Crystals of space group P-4m2 that contain nitrogen, calculated density, mean nearest-neighbour distance and band gap

Calculated with r2SCAN in the unnamed plane-wave code: density, mean nearest-neighbour distance and band gap for 8 crystals of space group P-4m2 that contain nitrogen. Mean atomic mass is taken from the formula alone.

```
crystal,density (g/cm³),mean nearest-neighbour distance (Å),band gap (eV),mean atomic mass (u)
ScAlN2,3.36,1.97,2.553,25
ScGaN2,4.59,2.01,2.343,36
Al2GaInN4,5.18,1.94,2.187,37
ScInN2,5.20,2.12,1.621,47
YGaN2,5.30,2.07,0.795,47
GaInN2,6.60,2.02,0.659,53
ZnGaN2,5.86,1.94,0.000,41
TiTlCuN2,6.94,2.18,0.000,69
```

In the series ScAlN2 1.97 Å, ScGaN2 2.01 Å, ScInN2 2.12 Å, one element moves down its group and mean nearest-neighbour distance increases at every step. Crystals with a higher mean atomic mass mostly have a larger mean nearest-neighbour distance, with some exceptions. Compare ZnGaN2 and ScGaN2. ZnGaN2 has a higher mean atomic mass (41 u vs 36 u), but its mean nearest-neighbour distance is smaller: 1.94 Å vs 2.01 Å.